**Ruthenium vacancies in crystals that contain ruthenium, outward shift of the neighbours, maximum shift of a host atom and defect formation energy from calculation**

For 12 ruthenium vacancies in crystals that contain ruthenium, outward shift of the neighbours, maximum shift of a host atom and defect formation energy were computed at the SevenNet-l3i5 level using SevenNet and are summarized in the table.

```
crystal    crystal structure                                                      defect  mean outward shift of neighbours (Å)  max. shift of a host atom (Å)  defect formation energy (eV)
TaNbRu6                 C2/m  Ru vacancy (next to 1 Nb, 8 Ru and 3 Ta), cell of 31 atoms                                 -0.07                            0.3                         1.544
ScRu2               P6_3/mmc                  Ru vacancy (site 1 of 2), cell of 35 atoms                                 -0.05                            0.1                         1.417
Ru                       hcp                                Ru vacancy, cell of 35 atoms                                 -0.04                            0.1                         1.609
LaRu2Si2              I4/mmm                                Ru vacancy, cell of 24 atoms                                 -0.03                            0.1                         1.761
Ta4Ru3W               I4/mmm                 Ru vacancy (14-fold site), cell of 31 atoms                                 -0.02                            0.1                         1.765
Al6CuRu5                Cmmm                  Ru vacancy (site 2 of 3), cell of 23 atoms                                 -0.02                            0.1                         1.097
Al2NiRu              Heusler                                Ru vacancy, cell of 31 atoms                                 -0.01                            0.0                         0.941
AlRu               CsCl type                                Ru vacancy, cell of 31 atoms                                  0.00                            0.0                         1.049
MgRuSn4               I4/mcm                                Ru vacancy, cell of 23 atoms                                  0.03                            0.1                         1.389
RuC2                    Pmmn                                Ru vacancy, cell of 23 atoms                                  0.06                            0.1                         0.850
RuO2                P4_2/mnm                                Ru vacancy, cell of 23 atoms                                  0.14                            0.2                         0.186
BaSrRu2O6               Imm2                                Ru vacancy, cell of 29 atoms                                  0.17                            0.2                         0.994
```

- Among the listed crystals, outward shift of the neighbours is largest for the Ru vacancy in BaSrRu2O6 (0.17 Å) and smallest for the Ru vacancy in TaNbRu6 (-0.07 Å).
- Crystals with a larger outward shift of the neighbours tend to have a lower defect formation energy.
- The Ru vacancy in Ta4Ru3W deviates from this trend: its outward shift of the neighbours (-0.02 Å) exceeds that of the Ru vacancy in ScRu2 (-0.05 Å), yet its defect formation energy (1.765 eV) is higher than that of the Ru vacancy in ScRu2 (1.417 eV).

The defect energies refer to neutral defects, with atoms exchanged with the pure elements.